## Crystals that contain scandium: volume per atom, minimum direct gap and density

This table summarizes volume per atom, minimum direct gap and density of 8 crystals that contain scandium, as computed at the PBE level with CP2K. In general, PBE gives volumes slightly above measured values and densities slightly below them.

| crystal | structure | volume per atom (Å³) | minimum direct gap (eV) | density (g/cm³) |
|---|---|---|---|---|
| ScNbSn2O6 | P4/mmm | 13.6 | 1.1 | 5.7 |
| ScNbO4 | Pmn2_1 | 11.8 | 2.6 | 4.7 |
| ScAl3N4 | Pm | 11.5 | 3.7 | 3.3 |
| Sc2AlInN4 | R-3m | 11.2 | 2.1 | 5.3 |
| ScGaN2 | C2/m | 10.8 | 1.5 | 5.5 |
| La2ScAl3O9 | Cmmm | 10.6 | 2.4 | 5.7 |
| LuSc2F9 | Cmmm | 17.9 | 5.6 | 3.4 |
| Cs3ScI6 | Fm-3m | 55.8 | 2.4 | 3.6 |

We find the smallest minimum direct gap for ScNbSn2O6, 1.1 eV, and the largest for LuSc2F9, 5.6 eV. The data show a tendency for density to be lower where minimum direct gap is larger. An exception is La2ScAl3O9, whose minimum direct gap of 2.4 eV exceeds that of Sc2AlInN4 (2.1 eV), yet whose density (5.7 g/cm³) is higher than that of Sc2AlInN4 (5.3 g/cm³).